Volume per atom and Young's modulus for crystals of three elements

We calculated volume per atom and Young's modulus for 8 crystals of three elements. The method was SevenNet-0. The program was SevenNet. The results are listed below. The mean atomic mass follows directly from the formula of each crystal.

```
crystal  structure  mean atomic mass (u)  volume per atom (Å³)  Young's modulus (GPa)
In2BiAs      P-4m2                   128                 34.69                     26
Pb6Se5O       C2/m                   138                 28.65                     35
MnCdS2       I-42d                    58                 23.95                     42
NdHS        P4/nmm                    59                 17.37                    109
MgIn2O4     spinel                    45                 13.30                    132
ScInO3        C2/m                    42                 13.06                     87
Ti3WO8        C222                    38                 12.25                    109
FeNi6Cu       Cmmm                    59                 11.02                    141
```

The Young's modulus ranges from 26 GPa for In2BiAs to 141 GPa for FeNi6Cu. Where the volume per atom is larger, the Young's modulus is usually lower. NdHS and ScInO3 run against this tendency. The volume per atom of NdHS is larger, at 17.37 Å³ against 13.06 Å³. Yet its Young's modulus is higher, at 109 GPa against 87 GPa.